## Results on change in volume per atom and distance to the site's neighbours for point defects in crystals that contain tungsten

The following table gives calculated values for 9 point defects in crystals that contain tungsten. The change in volume per atom and distance to the site's neighbours were computed with PET-OMAD-S, and all runs were performed with UPET.

| crystal | crystal structure | defect | change in volume (%) | mean distance to neighbours (Å) |
|---|---|---|---|---|
| TiWO5 | Pmn2_1 | 5% N | 0.058 | 1.858 |
| W2Si3Ge | Amm2 | 25% Bi | 3.400 | 2.758 |
| WSiC2 | P6_3mc | 5.56% Bi | 1.714 | 2.240 |
| W7Mo | P-4m2 | 7.14% Zr | 1.629 | 2.959 |
| TiW2 | CdI2 type | Zr-doped, cell of 27 atoms | 1.087 | 2.785 |
| WMo5 | P2/m | 16.7% Ta | 0.288 | 2.736 |
| W | bcc | 3.12% La | 1.736 | 2.808 |
| HfWO5 | Pm | 5% N, +2% biaxial strain in the (100) plane | 0.200 | 1.879 |
| WMoO6 | P4mm | Cr-doped, cell of 32 atoms | -1.540 | 1.764 |

Among all entries, the change in volume per atom is largest for W2Si3Ge with 25% Bi, with 3.400 %, and smallest for Cr-doped WMoO6, with -1.540 %. Where the change in volume per atom is larger, the distance to the site's neighbours is usually larger too. W2Si3Ge with 25% Bi and W7Mo with 7.14% Zr form an exception: the larger change in volume per atom belongs to W2Si3Ge with 25% Bi (3.400 %, compared with 1.629 %), whereas its distance to the site's neighbours (2.758 Å) is smaller than that of W7Mo with 7.14% Zr (2.959 Å). The tendency is not followed by WSiC2 with 5.56% Bi and Zr-doped TiW2 either. For WSiC2 with 5.56% Bi the change in volume per atom is 1.714 % and for Zr-doped TiW2 it is 1.087 %, so that WSiC2 with 5.56% Bi has the larger change in volume per atom. Its distance to the site's neighbours, however, is smaller: 2.240 Å for WSiC2 with 5.56% Bi against 2.785 Å for Zr-doped TiW2. Although the change in volume per atom of WSiC2 with 5.56% Bi (1.714 %) is close to that of W with 3.12% La (1.736 %), their distances to the site's neighbours differ markedly, at 2.240 Å and 2.808 Å.